The table below lists the formation energy, lattice parameter a and density of 8 crystals of space group Pmmm that contain nitrogen, all calculated with SevenNet-0 in SevenNet.

| crystal | formation energy (eV/atom) | a (Å) | density (g/cm³) |
|---|---|---|---|
| ZrVN2 | -1.236 | 3.1493 | 6.5 |
| HfVN2 | -1.314 | 3.1290 | 10.2 |
| Y2ScInN4 | -1.281 | 3.3975 | 6.0 |
| Nb4CN3 | -0.854 | 3.1395 | 7.9 |
| Ti2INF2 | -2.037 | 3.1416 | 4.8 |
| Ti2BrNF2 | -2.199 | 3.0935 | 4.3 |
| ScGa2InN4 | -0.429 | 3.1647 | 6.6 |
| Ti2NClF2 | -2.310 | 3.0362 | 3.7 |

Across the table, the formation energy was generally higher for crystals whose lattice parameter a was larger. Against this tendency, Y2ScInN4 had a larger lattice parameter a than Nb4CN3 (3.3975 Å against 3.1395 Å) but a formation energy that was lower (-1.281 eV/atom against -0.854 eV/atom). Y2ScInN4 gave the largest lattice parameter a of all the crystals listed (3.3975 Å), and Ti2NClF2 gave the smallest lattice parameter a (3.0362 Å). Averaged over the 3 crystals that contain titanium, the lattice parameter a was 3.0904 Å. For the other crystals, the mean was 3.1960 Å. Although their lattice parameter a was almost equal, at 3.1493 Å for ZrVN2 and 3.1416 Å for Ti2INF2, the formation energy differed clearly, with -1.236 eV/atom for ZrVN2 and -2.037 eV/atom for Ti2INF2.